## Calculated density of states near the Fermi level and maximum atomic spin moment for crystals that contain nickel

We calculated the density of states near the Fermi level and maximum atomic spin moment of 10 crystals that contain nickel with PBE, using VASP. The table shows the results. The crystal structures had been relaxed with PBEsol before these calculations. The results say nothing about whether each crystal can be made. Some of them have been described only on paper.

```
crystal,DOS within 0.2 eV of the Fermi level (states/eV per atom),max. spin moment of an atom (μB)
La2HfNiO6 (P4/mmm),0.19,0.0
BeCoNiGe (F-43m),0.58,0.6
Al3Co3Ni2 (P4mm),0.91,1.2
NiCu (P4/mmm),0.92,0.6
CoNiCu (C2/m),0.93,1.6
LaNi5 (P6/mmm),0.96,0.3
ZrHfCo4Ni4 (Cmmm),1.00,1.5
MnNi3 (Cu3Au type),1.05,3.1
Co2NiCu (I4/mmm),1.14,1.6
CoNiPt2 (Pmmm),1.16,1.9
```

The maximum atomic spin moment and the density of states near the Fermi level tend to rise together: a larger maximum atomic spin moment usually goes with a higher density of states near the Fermi level. Compared with LaNi5, Al3Co3Ni2 has a larger maximum atomic spin moment (1.2 μB against 0.3 μB) but a lower density of states near the Fermi level (0.91 states/eV per atom against 0.96 states/eV per atom), which runs against the trend. The density of states near the Fermi level of CoNiPt2, 1.16 states/eV per atom, is the highest value in the table, and that of La2HfNiO6, 0.19 states/eV per atom, is the lowest.